Table of elastic constant C12, shear modulus and Debye temperature for crystals of space group Pm-3m

Using MACE at the MACE-MPA-0 level, the elastic constant C12, shear modulus and Debye temperature were obtained for 10 crystals of space group Pm-3m. They are listed below.

| crystal | C12 (GPa) | shear modulus (GPa) | elastic Debye temperature (K) |
|---|---|---|---|
| Ba3PN | 19 | 20 | 215.5 |
| Sr3PN | 22 | 24 | 275.6 |
| Sc3TlB | 24 | 43 | 329.0 |
| Ca3PN | 37 | 48 | 512.7 |
| Ti3AlC | 96 | 87 | 618.7 |
| Hf3NbO8 | 105 | 104 | 495.5 |
| ZrTi3N4 | 123 | 134 | 728.1 |
| GaFe3N | 125 | 72 | 458.1 |
| Hf3CrN4 | 156 | 107 | 445.3 |
| Hf3InN4 | 174 | 104 | 425.5 |

The extremes of shear modulus are ZrTi3N4 with 134 GPa and Ba3PN with 20 GPa. On the whole, the shear modulus is higher where the elastic constant C12 is higher. Hf3InN4 and ZrTi3N4 go against this: Hf3InN4 has the higher elastic constant C12 (174 GPa against 123 GPa), yet its shear modulus is lower (104 GPa against 134 GPa). Likewise, GaFe3N and Hf3NbO8 do not follow the pattern. GaFe3N has the higher elastic constant C12, 125 GPa against 105 GPa. Its shear modulus, however, is lower than the one obtained for Hf3NbO8: 72 GPa compared with 104 GPa. The shear modulus decreases steadily down the group in Ca3PN 48 GPa, Sr3PN 24 GPa, Ba3PN 20 GPa.